Calculated band gaps of crystals that contain silicon

The values in the table below are the band gaps of 9 crystals that contain silicon, calculated with PBE+U using VASP. For the structures, I took the ones previously relaxed with PBEsol. The mean atomic mass in the table is not a result of the calculations but follows directly from the formula.

| crystal | structure | mean atomic mass (u) | band gap (eV) |
|---|---|---|---|
| TiNi4SiO8 | F-43m | 31 | 3.4 |
| Si3SnO8 | Cmmm | 28 | 3.4 |
| TiSiSn2O8 | P3m1 | 37 | 3.1 |
| TiZn2Ni2SiO8 | Imm2 | 32 | 3.3 |
| TiZn3NiSiO8 | R3m | 33 | 3.1 |
| TiZnNi3SiO8 | R3m | 32 | 3.4 |
| KYSi2O6 | I-42m | 28 | 3.6 |
| Sc2Si2O7 | C2/m | 23 | 4.5 |
| Si3GeO8 | Cmmm | 24 | 3.9 |

The mean atomic mass tends to move opposite to the band gap, in the sense that crystals whose band gap is larger mostly have a lower mean atomic mass. The 5 crystals that contain titanium have a mean band gap of 3.3 eV, while the others average 3.9 eV.